We calculated the band gaps of 12 crystals of space group R32 with mBJ, using VASP 6.6.1. The table collects the results. Before these calculations, the structures had been relaxed with PBEsol. The mean atomic mass is read off the formula. It is not an output of the calculations.

| crystal | mean atomic mass (u) | band gap (eV) |
|---|---|---|
| CsLiNb2O6 | 42 | 2.274 |
| KLiNb2O6 | 33 | 2.700 |
| ZnSnO3 | 46 | 2.830 |
| GaIn3O6 | 51 | 3.376 |
| BaZrAl2O6 | 38 | 3.788 |
| ScIn3O6 | 49 | 4.038 |
| Na2NbNO6 | 25 | 4.179 |
| Al2GaInO6 | 33 | 4.830 |
| ScAlO3 | 24 | 5.754 |
| CsBe2BO3F2 | 28 | 9.427 |
| RbBe2BO3F2 | 22 | 9.893 |
| KBe2BO3F2 | 17 | 10.124 |

The band gap ranges from 2.274 eV for CsLiNb2O6 up to 10.124 eV for KBe2BO3F2. Crystals with a higher mean atomic mass mostly have a smaller band gap.

Compare ScIn3O6 and KLiNb2O6. The mean atomic mass of ScIn3O6 is higher, 49 u against 33 u, but its band gap is larger: 4.038 eV against 2.700 eV. The same thing happens with GaIn3O6 and CsLiNb2O6. The mean atomic mass of GaIn3O6 is higher (51 u against 42 u), but its band gap, 3.376 eV, is larger than that of CsLiNb2O6, which is 2.274 eV. In KBe2BO3F2 10.124 eV, RbBe2BO3F2 9.893 eV, CsBe2BO3F2 9.427 eV, one element moves down its group and the band gap decreases step by step.